### Crystals that contain copper: maximum zone-centre phonon frequency without LO shift, effective electron mass and mean nearest-neighbour distance

What follows is a table of maximum zone-centre phonon frequency without LO shift, effective electron mass and mean nearest-neighbour distance for 6 crystals that contain copper, computed with r2SCAN+D4 in the unnamed code.

| crystal | structure | max. phonon at Γ, no LO shift (cm⁻¹) | electron mass (mₑ) | mean nearest-neighbour distance (Å) |
|---|---|---|---|---|
| GaInCu2O4 | P-6m2 | 749 | 0.5 | 1.8976 |
| Be2GaCuS4 | I-42m | 565 | 0.5 | 2.1618 |
| Be2InCuS4 | I-42m | 554 | 0.3 | 2.1974 |
| CuInS2 | P6_3/mmc | 449 | 0.3 | 2.2401 |
| InCuSe2 | P6_3/mmc | 328 | 0.1 | 2.3636 |
| BaSrCu2S2F2 | P4mm | 314 | 0.5 | 2.4468 |

GaInCu2O4 has the highest maximum zone-centre phonon frequency without LO shift here (749 cm⁻¹), and BaSrCu2S2F2 the lowest (314 cm⁻¹). Without exception, maximum zone-centre phonon frequency without LO shift and mean nearest-neighbour distance put the crystals in opposite orders.